We calculated the Young's modulus and Debye temperature for 12 crystals that contain arsenic and collected the results in the table below. The method was PET-OMat-S+D3(BJ), and the program was UPET.

| crystal | structure | Young's modulus (GPa) | elastic Debye temperature (K) |
|---|---|---|---|
| CsZnAs | P-6m2 | 48 | 207.5 |
| In7Sb3As4 | R3m | 51 | 197.1 |
| Ga2In2Sb2AsP | Pm | 65 | 237.7 |
| AlInSbAs | P3m1 | 65 | 246.4 |
| GaIn2SbAs2 | Cm | 66 | 233.8 |
| Al2GaInSb2As2 | Pm | 69 | 261.6 |
| Ga4In4Sb4AsP3 | P3m1 | 70 | 249.2 |
| In5AsP4 | Imm2 | 76 | 274.3 |
| GaIn4AsP4 | Cm | 83 | 293.2 |
| Ga5Sb2AsP2 | P1 | 96 | 316.9 |
| Al2GaAs3 | Cc | 100 | 357.9 |
| Al2AsP | P3m1 | 108 | 440.5 |

As a rule, a higher Young's modulus went along with a higher Debye temperature in this table. The rule was a tendency, and it had exceptions. The trend did not hold for every pair. GaIn2SbAs2 had the higher Young's modulus (66 GPa against 65 GPa), yet its Debye temperature (233.8 K) was lower than that of AlInSbAs (246.4 K). The mean Debye temperature was 249.2 K for the 8 crystals that contain indium and 330.7 K for all the others. Looking down the Debye temperature column, we found the largest value for Al2AsP (440.5 K) and the smallest for In7Sb3As4 (197.1 K).